We calculated the net spin moment per atom and mean nearest-neighbour distance of 19 films with (111) faces with PBEsol. The runs were done in VASP. The table shows the results.

```
crystal         crystal structure                     film  net moment per atom (μB)  mean nearest-neighbour distance (Å)
CoCu3(111)             Cu3Au type                    4.1 Å                       0.4                                2.417
EuF2(111)                fluorite                   10.0 Å                       2.3                                2.464
PrPt3(111)             Cu3Au type                    4.7 Å                       0.4                                2.785
Fe3Pt(111)             Cu3Au type                    6.4 Å                       2.2                                2.574
Fe3Pd(111)             Cu3Au type                    6.4 Å                       2.2                                2.546
Fe3Ni2Mo3(111)                  –   8 Å, Mo at the surface                       0.5                                2.422
Ni(111)                       fcc                   14.0 Å                       0.6                                2.435
Fe2Au3(111)                     –  12 Å, Fe at the surface                       1.2                                2.696
Fe(111)                         –   7 Å, Fe at the surface                       2.3                                2.334
Fe7Co2(111)                     –   7 Å, Co at the surface                       2.3                                2.330
Pr(111)                       fcc                    5.2 Å                       2.6                                3.177
VPt3(111)              Cu3Au type                    6.7 Å                       0.2                                2.671
Ni2Au3(111)                     –  12 Å, Ni at the surface                       0.2                                2.647
Fe3Ni(111)                      –   8 Å, Fe at the surface                       2.0                                2.465
Fe7Ru2(111)                     –   7 Å, Ru at the surface                       1.9                                2.389
ZrTi(111)                       –  10 Å, Ti at the surface                       0.5                                2.878
MnNi3(111)             Cu3Au type                    4.0 Å                       1.4                                2.416
Fe2Au(111)                      –   7 Å, Fe at the surface                       2.0                                2.687
Co3Au(111)             Cu3Au type                    6.3 Å                       1.3                                2.443
```

Among the crystals, 9 contain iron. On average, their net spin moment per atom is 1.8 μB. The remaining crystals average 1.0 μB. The net spin moment per atom and the mean nearest-neighbour distance show no clear relation in this table.